The table lists the mean nearest-neighbour distance, net spin moment per atom and density of 16 crystals that contain cobalt, calculated with r2SCAN+rVV10 in the unnamed plane-wave code.

| crystal | mean nearest-neighbour distance (Å) | net moment per atom (μB) | density (g/cm³) |
|---|---|---|---|
| CoSnO3 (R-3) | 2.0341 | 0.600 | 6.668 |
| MnCo5Pd2 (I4/mmm) | 2.5872 | 1.753 | 9.482 |
| Co3InN (Pm-3m) | 2.0627 | 0.657 | 9.178 |
| Co7Ni2 (P-31m) | 2.4540 | 1.567 | 9.252 |
| InFeCo2 (Heusler) | 2.5623 | 1.373 | 9.241 |
| CdCoSe2 (P-4m2) | 2.6032 | 0.750 | 5.818 |
| Be3CoO4 (I-42m) | 1.6906 | 0.375 | 3.942 |
| HfCo3 (R-3m) | 2.4922 | 0.724 | 11.634 |
| Sr3Fe2CoO6 (P4/mmm) | 2.1169 | 0.800 | 5.511 |
| FeCo3 (Cu3Au type) | 2.4922 | 2.033 | 8.824 |
| Cs2NaCoF6 (R-3m) | 2.1856 | 0.400 | 4.650 |
| CoMoTeO6 (P2_12_12) | 1.8487 | 0.333 | 5.469 |
| CoAuH4O4 (P-1) | 1.1751 | 0.219 | 5.672 |
| CoBr2 (CdI2 type) | 2.5780 | 1.000 | 4.981 |
| MnFe2Co4Ni5 (Pmmm) | 2.4510 | 1.638 | 8.803 |
| In2Co6CN (Fm-3m) | 2.0659 | 0.691 | 9.075 |

Mean nearest-neighbour distance and net spin moment per atom tend to rise together: a larger mean nearest-neighbour distance mostly means a larger net spin moment per atom. CdCoSe2 and MnFe2Co4Ni5 run against the tendency. CdCoSe2 has the larger mean nearest-neighbour distance, 2.6032 Å against 2.4510 Å, yet the smaller net spin moment per atom, 0.750 μB against 1.638 μB. MnCo5Pd2 and CoBr2 are close in mean nearest-neighbour distance, at 2.5872 Å and 2.5780 Å, yet far apart in net spin moment per atom, at 1.753 μB and 1.000 μB.